Table of maximum shift of a host atom, outward shift of the neighbours and defect formation energy for point defects in crystals that contain zirconium

This table holds maximum shift of a host atom, outward shift of the neighbours and defect formation energy for 14 point defects in crystals that contain zirconium. The values come from MACE-MPA-0+D3(BJ) calculations run in MACE.

```
crystal,crystal structure,defect,max. shift of a host atom (Å),mean outward shift of neighbours (Å),defect formation energy (eV)
ZrHf2TiO8,C2/m,"Zr-on-Hf antisite, cell of 36 atoms",0.035,0.026,0.7
ZrSO,P4/nmm,"O vacancy, cell of 23 atoms",0.071,0.061,5.2
Zr4BrN4Cl3,–,"Cl vacancy (site 1 of 2), sheet, cell of 35 atoms",0.132,0.113,3.3
ZrHfO4,P-4m2,"O vacancy (next to 2 Hf), cell of 23 atoms",0.162,0.066,6.1
ZrHfPb2O6,R3m,"Pb vacancy (site 2 of 2), cell of 29 atoms",0.183,0.182,4.0
ZrHf3Te2Se6,Pm,"Se vacancy (site 2 of 6), cell of 23 atoms",0.196,0.129,3.2
ZrTiPb2O6,P4mm,"O vacancy (next to 2 Ti), cell of 29 atoms",0.222,0.133,4.8
ZrSe2,CdI2 type,"Se vacancy, cell of 26 atoms",0.265,0.265,2.2
ZrTi3O8,Pm,"O vacancy (site 8 of 8), cell of 23 atoms",0.368,0.128,5.3
ZrTi2Pb3O9,Cmm2,"O vacancy (next to 2 Ti), cell of 29 atoms",0.374,0.083,5.0
ZrHfTi2Se8,Pm,"Se vacancy (site 4 of 8), cell of 23 atoms",0.462,0.232,2.5
ThZrTiO6,Cm,"Ti-on-Th antisite, cell of 36 atoms",0.473,-0.255,4.2
ZrHfSi2O8,Pm,"Si vacancy (site 2 of 2), cell of 23 atoms",0.695,0.195,12.9
Sr2ZrTiO6,I4/m,"Zr-on-Sr antisite, cell of 40 atoms",0.717,-0.148,1.7
```

Sorting the crystals by maximum shift of a host atom leaves the defect formation energies without a clear trend. The highest defect formation energy in the table belongs to the Si vacancy in ZrHfSi2O8, at 12.9 eV. At the other end is the Zr-on-Hf antisite in ZrHf2TiO8, with 0.7 eV. Here the defects carry no charge, and their energies refer to exchange of atoms with the pure elements.